Crystals that contain germanium and their band gaps

This table holds the band gaps of 8 crystals that contain germanium. The numbers come from LDA calculations run in GPAW with local orbitals. Structure relaxation was a separate step. It used another method, rev-vdW-DF2. The mean atomic mass is taken from the formula. It is not a result of the calculations. Compared with measurements, LDA usually gives smaller band gaps.

| crystal | band gap (eV) | mean atomic mass (u) |
|---|---|---|
| GeF2 (fluorite) | 3.616 | 36.9 |
| GeF2 (rutile) | 2.814 | 36.9 |
| GeSn3O4 (P2_1) | 1.357 | 61.6 |
| GeSe2 (I-42d) | 1.112 | 76.9 |
| GeBi4Te7 (P-3m1) | 0.400 | 150.1 |
| GeBi2Sb2S7 (P-3m1) | 0.371 | 79.9 |
| Ti2Ge2SnC (P3m1) | 0.000 | 62.0 |
| ScGaGe2Te5 (P3m1) | 0.000 | 99.8 |

As a rule, a higher mean atomic mass comes with a smaller band gap. There may be exceptions. Take GeBi4Te7 and Ti2Ge2SnC. The mean atomic mass of GeBi4Te7 is higher (150.1 u vs. 62.0 u), but its band gap is larger (0.400 eV vs. 0.000 eV). This goes against the trend.